Here we have 14 crystals with the hcp structure, and for each one the table lists the volume per atom, density and lattice parameter c, all calculated with LAK in VASP.

| crystal | volume per atom (Å³) | density (g/cm³) | c (Å) |
|---|---|---|---|
| Mg | 22.29 | 1.8 | 5.127 |
| Li | 20.98 | 0.5 | 5.061 |
| Au | 19.31 | 16.9 | 4.998 |
| Mo | 16.75 | 9.5 | 5.067 |
| W | 16.61 | 18.4 | 5.030 |
| Al | 15.90 | 2.8 | 4.623 |
| Zn | 15.16 | 7.2 | 4.863 |
| Re | 14.99 | 20.6 | 4.503 |
| Tc | 14.76 | 11.0 | 4.448 |
| Ir | 14.71 | 21.7 | 4.463 |
| Os | 14.28 | 22.1 | 4.336 |
| Ru | 14.06 | 11.9 | 4.315 |
| Cu | 12.22 | 8.6 | 4.216 |
| Be | 7.92 | 1.9 | 3.560 |

There's a trend here: go to a larger volume per atom and the lattice parameter c tends to be larger too. Not every pair fits. With 20.98 Å³, Li has a larger volume per atom than Mo (16.75 Å³), and still its lattice parameter c of 5.061 Å is smaller than that of Mo, 5.067 Å. Nothing in the table has a lattice parameter c above that of Mg, 5.127 Å, or below that of Be, 3.560 Å.